The following table gives calculated values for the distance to the site's neighbours and change in volume per atom of 12 point defects in crystals that contain nitrogen. All values come from SevenNet-l3i5 calculations performed in SevenNet.

```
crystal	crystal structure	defect	mean distance to neighbours (Å)	change in volume (%)
Zr2SN2	P6_3/mmc	25% As	3.09	1.28
HfNbCN	R3m	Bi-doped, cell of 28 atoms	2.47	3.64
ZrHfCN	R3m	6.25% Pb	2.46	0.97
ScN	rock salt	Pb-doped, cell of 32 atoms	2.35	2.47
Hf2TaNbN4	P-6m2	Na-doped, cell of 32 atoms	2.32	-0.44
ZrHfN2	P4/mmm	O-doped, cell of 32 atoms	2.30	0.04
Hf4InN3	P6_3/mmc	O-doped, cell of 48 atoms	2.27	0.32
ZrHf2Ti2N5	Imm2	10% C	2.20	0.61
InAlN2	Cm	O-doped, +1% biaxial strain in the (10-10) plane, cell of 32 atoms	2.15	0.16
Ta2VN3	P-6	8.33% Nb, −2.25% biaxial strain in the (0001) plane	2.15	0.07
Ti4NbN5	C2/m	C-doped, cell of 30 atoms	2.15	0.47
Ga2AsN	P3m1	C-doped, cell of 32 atoms	2.05	-0.70
```

Among the crystals in the table, Bi-doped HfNbCN has the largest change in volume per atom, at 3.64 %, while C-doped Ga2AsN has the smallest, at -0.70 %. As a rule, those crystals whose distance to the site's neighbours is larger also have a change in volume per atom that is larger. Not every pair follows the trend. Na-doped Hf2TaNbN4, whose distance to the site's neighbours is larger than that of C-doped Ti4NbN5 (2.32 Å versus 2.15 Å), has a change in volume per atom of -0.44 %, which is smaller than the 0.47 % found for C-doped Ti4NbN5. A similar distance to the site's neighbours does not imply a similar change in volume per atom: Pb-doped ScN and Na-doped Hf2TaNbN4 have distances to the site's neighbours of 2.35 Å and 2.32 Å but changes in volume per atom of 2.47 % and -0.44 %.